Substitution energy and distance to the site's neighbours for a set of point defects in crystals that contain gallium

Here you will find 9 point defects in crystals that contain gallium with their substitution energy and distance to the site's neighbours, each value calculated using SevenNet-l3i5 as implemented in SevenNet.

| crystal | crystal structure | defect | substitution energy (eV) | mean distance to neighbours (Å) |
|---|---|---|---|---|
| Al3GaO6 | R3 | Si-doped, cell of 40 atoms | −0.25 | 1.8638 |
| Al4Ga2Sb5As | P3m1 | Mg-doped, cell of 48 atoms | −0.13 | 2.7797 |
| GaS | – | In-doped, sheet, cell of 36 atoms | 0.29 | 2.5395 |
| AlGa2Sb3 | P3m1 | Si-doped, cell of 24 atoms | 0.85 | 2.6196 |
| GaAlAs2 | R3m | Ge-doped, cell of 28 atoms | 0.87 | 2.5133 |
| AlGa2In3P6 | C2 | Hg-doped, cell of 36 atoms | 1.05 | 2.5546 |
| GaAs | wurtzite | Ni-doped, cell of 36 atoms | 1.17 | 2.3039 |
| AlGaCl6 | – | Hg-doped, sheet, cell of 32 atoms | 2.43 | 2.6629 |
| LuGaIn2O6 | R3 | Cl-doped, cell of 40 atoms | 2.75 | 2.4993 |

In this table the substitution energy and the distance to the site's neighbours show no clear relation to each other. At 2.75 eV, Cl-doped LuGaIn2O6 tops the table in substitution energy, while Si-doped Al3GaO6 sits at the bottom with −0.25 eV. All defects here carry no charge. Their energies refer to atoms exchanged with the pure elements.